Table of distance to the site's neighbours and change in volume per atom, point defects in crystals that contain silicon

The table lists distance to the site's neighbours and change in volume per atom for 8 point defects in crystals that contain silicon, calculated with SevenNet-l3i5 in SevenNet.

| crystal | crystal structure | defect | mean distance to neighbours (Å) | change in volume (%) |
|---|---|---|---|---|
| HfSiO4 | I4_1/amd | N-doped, cell of 36 atoms | 1.7074 | 0.6 |
| TiCoSi | P-62m | Bi-doped, cell of 27 atoms | 2.7013 | 3.7 |
| Si5SnN8 | Pm | In-doped, cell of 28 atoms | 2.0922 | 5.9 |
| Si10GeC | Cm | Mg-doped, cell of 36 atoms | 2.5976 | 1.0 |
| SiGe3O8 | Immm | 11.1% B | 1.9827 | 0.1 |
| Si5GeN8 | Pm | 12.5% O | 1.9412 | 2.5 |
| Si5Ge4Sn3 | P3m1 | 16.7% Ga | 2.4925 | -2.0 |
| Si4SnC5 | R3m | B-doped, cell of 30 atoms | 2.0366 | 1.4 |

In-doped Si5SnN8 has the largest change in volume per atom, 5.9 %. Si5Ge4Sn3 with 16.7% Ga has the smallest, -2.0 %. The table gives no clear connection between change in volume per atom and distance to the site's neighbours. Averaged over the 4 crystals that contain germanium, change in volume per atom is 0.4 %. Over the remaining crystals it is 2.9 %.